Calculated volume per atom and Young's modulus of crystals of space group P1

For 12 crystals of space group P1, the volume per atom and Young's modulus were obtained from MACE-MPA-0+D3(BJ) calculations carried out with MACE, and the results are collected in the following table.

| crystal | volume per atom (Å³) | Young's modulus (GPa) |
|---|---|---|
| Cs2BiSbO4 | 23.8 | 31.1 |
| MgZn5Hg2Te4S4 | 25.5 | 38.5 |
| SiGe2SnO8 | 15.5 | 44.9 |
| In2CdSeS3 | 26.3 | 46.0 |
| Hg2GeSnAsP3 | 24.3 | 50.0 |
| Al4Ga2SbAs3P2 | 22.6 | 95.4 |
| Al3Ga2InAs4P2 | 22.7 | 96.2 |
| GaInP6O18 | 12.8 | 97.4 |
| Y2AlGa2InN6 | 13.7 | 139.8 |
| Al4In2WO12 | 10.4 | 159.3 |
| Si3GeN4O2 | 12.4 | 187.0 |
| YAl2Ga2InN6 | 12.5 | 187.9 |

A higher Young's modulus is usually accompanied by a smaller volume per atom in this table. Not every crystal fits. In2CdSeS3 has a higher Young's modulus than Cs2BiSbO4 (46.0 GPa against 31.1 GPa), but a larger volume per atom (26.3 Å³ against 23.8 Å³). The same irregularity appears in the comparison of Hg2GeSnAsP3 with SiGe2SnO8, where Hg2GeSnAsP3 combines the higher Young's modulus (50.0 GPa, against 44.9 GPa) with a volume per atom that is larger (24.3 Å³, against 15.5 Å³). Among the crystals in the table, YAl2Ga2InN6 has the highest Young's modulus, at 187.9 GPa, while Cs2BiSbO4 has the lowest, at 31.1 GPa. A mean Young's modulus of 171.6 GPa is found for the 3 entries that contain nitrogen, against 73.2 GPa for the rest of the table.